The table below lists the distance to the site's neighbours, maximum gap near the Fermi level and change in volume per atom of 7 iron-doped crystals, calculated with r2SCAN in the unnamed plane-wave code.

```
crystal  crystal structure                      defect  mean distance to neighbours (Å)  max. gap near the Fermi level (eV)  change in volume (%)
AlIn3N4              P-43m  Fe-doped, cell of 32 atoms                             1.99                               0.374                 0.750
Cu2SiS3                 Cc  Fe-doped, cell of 36 atoms                             2.27                               0.412                 0.578
Si                    Cmcm  Fe-doped, cell of 36 atoms                             2.27                               0.363                -0.657
Ge                P6_3/mmc  Fe-doped, cell of 48 atoms                             2.30                               0.497                -0.722
RhP2                P2_1/c  Fe-doped, cell of 36 atoms                             2.26                               0.434                -1.157
CdTe              wurtzite  Fe-doped, cell of 36 atoms                             2.67                               0.556                -1.175
Nb2O5                 C2/c  Fe-doped, cell of 28 atoms                             1.88                               1.387                -3.135
```

- Crystals with a larger change in volume per atom mostly have a smaller maximum gap near the Fermi level.
- For Fe-doped AlIn3N4 (change in volume per atom 0.750 %, maximum gap near the Fermi level 0.374 eV) and Fe-doped Si (change in volume per atom -0.657 %, maximum gap near the Fermi level 0.363 eV), the tendency fails: the larger change in volume per atom belongs to Fe-doped AlIn3N4, yet its maximum gap near the Fermi level is larger.
- At 1.387 eV, the maximum gap near the Fermi level of Fe-doped Nb2O5 is the largest listed here. The smallest value, 0.363 eV, is that of Fe-doped Si.